### Comparing volume per atom and density in crystals that contain sulfur

We calculated the volume per atom and density of 9 crystals that contain sulfur with PBE, using the unnamed code. The results are shown in the table below. The mean atomic mass is not a result of the calculations. It follows directly from the chemical formula.

| crystal | structure | volume per atom (Å³) | density (g/cm³) | mean atomic mass (u) |
|---|---|---|---|---|
| Be2SO3 | P6/mmm | 8.17 | 3.32 | 16.3 |
| Ti3S2 | R32 | 16.56 | 4.17 | 41.5 |
| Zr2S | Immm | 19.92 | 5.96 | 71.5 |
| Be3S5 | Cmmm | 20.36 | 1.91 | 23.4 |
| TaAgS2 | P6/mmm | 24.18 | 6.06 | 88.2 |
| Sb3S | P6_3/mmc | 25.18 | 6.55 | 99.3 |
| Sn4SeS3 | P4/mmm | 25.74 | 5.24 | 81.2 |
| CdHg3S4 | P-43m | 26.64 | 6.56 | 105.3 |
| In2S | P-4m2 | 28.16 | 5.14 | 87.2 |

The volume per atom spans a range from 8.17 Å³ for Be2SO3 up to 28.16 Å³ for In2S. These are the smallest and largest values in the table. The mean atomic mass and the volume per atom tend to go together here. In most cases, a crystal whose mean atomic mass is higher also has a volume per atom that is larger, although there can be exceptions. TaAgS2 does not follow this pattern. Its mean atomic mass of 88.2 u is higher than the 81.2 u of Sn4SeS3, yet its volume per atom, 24.18 Å³, is smaller than that of Sn4SeS3 (25.74 Å³). Likewise, Sb3S and In2S do not fit the tendency. The mean atomic mass of Sb3S (99.3 u) is higher than that of In2S (87.2 u), while the volume per atom of Sb3S (25.18 Å³) is smaller than the volume per atom of In2S (28.16 Å³).

It is good to know that volumes from PBE tend to be slightly larger than measured values. As a result, the densities come out slightly too low.